Sheets that contain arsenic: energy above the bulk, layer spacing and maximum atomic spin moment

The 6 sheets that contain arsenic in this table are compared by energy above the bulk, layer spacing and maximum atomic spin moment. The calculations used rev-vdW-DF2 and were run in VASP.

```
crystal          form  energy above the bulk (J/m²)  layer spacing (Å)  max. spin moment of an atom (μB)
Mn2As3P2Cl3  2 layers                           0.5              5.430                             3.958
CrAsBr       2 layers                           0.4              5.754                             2.450
Fe2AsI       2 layers                           0.6              6.168                             2.358
CrAsSe4      2 layers                           0.5              5.742                             2.305
Fe2AsCl      3 layers                           0.4              6.033                             2.292
CoAs2PCl2    2 layers                           0.2              6.641                             1.498
```

No crystal in the table exceeds the maximum atomic spin moment of Mn2As3P2Cl3, which is 3.958 μB, and none falls below that of CoAs2PCl2, which is 1.498 μB. Crystals with a larger layer spacing tend to have a smaller maximum atomic spin moment. Compare CrAsBr (layer spacing 5.754 Å, maximum atomic spin moment 2.450 μB) with CrAsSe4 (layer spacing 5.742 Å, maximum atomic spin moment 2.305 μB). The layer spacing is larger for CrAsBr, but the maximum atomic spin moment is larger, contrary to the tendency.